A data brief on crystals of space group R-3c: band gap and effective hole mass

The table below gives the band gap and effective hole mass of 13 crystals of space group R-3c, calculated with PBE in CP2K. Before these calculations, all structures were relaxed with PBEsol. The mean atomic mass in the table follows from the chemical formula alone.

```
crystal    band gap (eV)  hole mass (mₑ)  mean atomic mass (u)
Al2Se3             1.222           0.508                  58.2
Al2S3              2.486           0.722                  30.0
ZrPb4O6            1.461           0.852                  92.4
YAlO3              5.143           0.935                  32.8
AlBO3              5.894           1.284                  17.2
CdCO3              2.897           1.658                  34.5
ZnCO3              3.691           1.675                  25.1
Ca4ZrO6            3.554           1.744                  31.6
LiTaO3             3.334           1.780                  47.2
CaCO3              5.106           2.503                  20.0
TaCuO3             0.725           3.132                  58.5
MgCO3              5.029           3.334                  16.9
Cs6BrCl3O          2.271           5.270                  90.9
```

The band gap is largest for AlBO3 and smallest for TaCuO3, with values of 5.894 eV and 0.725 eV. On the whole, the band gap and the mean atomic mass move in opposite directions: a larger band gap mostly goes with a lower mean atomic mass. Compare YAlO3 with ZnCO3: the band gap is 5.143 eV for YAlO3 and 3.691 eV for ZnCO3, so YAlO3 has the larger band gap. Its mean atomic mass, however, is higher, 32.8 u against 25.1 u.